# Lattice parameter c and formation energy in a set of crystals of space group P-6m2 that contain chlorine

What follows is a table of lattice parameter c and formation energy for 7 crystals of space group P-6m2 that contain chlorine, computed with PBE in ABINIT 10.8.3. Keep in mind that the mean atomic mass is simply worked out from the formula.

| crystal | mean atomic mass (u) | c (Å) | formation energy (eV/atom) |
|---|---|---|---|
| Cs6IClO2 | 99 | 7.26 | −1.348 |
| Be2GaN2Cl | 25 | 8.10 | −0.427 |
| LuBe2N2Cl | 43 | 8.35 | −1.015 |
| Be2InN2Cl | 33 | 8.40 | −0.308 |
| YBe2N2Cl | 28 | 8.44 | −0.968 |
| Cs6S2ICl | 102 | 8.63 | −1.233 |
| LaBe2N2Cl | 37 | 8.68 | −0.791 |

The highest formation energy in the table belongs to Be2InN2Cl at −0.308 eV/atom, and the lowest to Cs6IClO2 at −1.348 eV/atom. Mostly, the crystals with a higher mean atomic mass show a lower formation energy. Against the tendency, Be2InN2Cl and Be2GaN2Cl stand the other way round in formation energy: Be2InN2Cl has the higher mean atomic mass (33 u vs. 25 u), but a formation energy of −0.308 eV/atom, which is higher than −0.427 eV/atom.